## Ionisation energy and minimum direct gap across films with (10-10) faces

For 15 films with (10-10) faces, I give the ionisation energy and minimum direct gap below. These are calculated values, obtained with PBEsol as implemented in VASP. The geometries come from an earlier relaxation with PBE.

```
crystal            crystal structure                     film  ionisation energy (eV)  minimum direct gap (eV)
MgS(10-10)                    P6_3mc                   10.5 Å                   4.333                      0.3
AlN(10-10)                  wurtzite                    5.4 Å                   5.722                      2.6
MgZn3O4(10-10)                     –  11 Å, Mg at the surface                   5.144                      1.2
SiC(10-10)                  wurtzite         16.1 Å, H-capped                   4.891                      2.8
CdSe(10-10)                 wurtzite                   15.2 Å                   5.727                      0.9
TiSiC2(10-10)                 P6_3mc                   14.0 Å                   4.866                      0.5
Cs2BrCl(10-10)                  R-3m                    4.4 Å                   5.182                      3.4
CuCl(10-10)                 wurtzite                   10.0 Å                   5.473                      1.2
ZnSe(10-10)                 wurtzite                    7.0 Å                   5.757                      1.8
HgSe(10-10)                   P3_221                    8.7 Å                   5.621                      1.1
K2Si2Pb2O7(10-10)                P-3                    9.9 Å                   4.577                      3.3
Pb6SeS5(10-10)                 P-3m1                   11.1 Å                   4.926                      0.8
SiGe(10-10)                 wurtzite         10.3 Å, H-capped                   4.405                      0.8
Sc2AlN3(10-10)                 P-3m1                   10.8 Å                   4.013                      1.0
KAlMo2O8(10-10)                P-3m1                    9.7 Å                   6.371                      0.7
```

The ionisation energy is highest for KAlMo2O8(10-10) and lowest for Sc2AlN3(10-10), at 6.371 eV and 4.013 eV respectively. I find no clear link between the minimum direct gap and the ionisation energy for these crystals. Averaged over the 4 crystals that contain silicon, the ionisation energy is 4.685 eV, against 5.297 eV for the rest.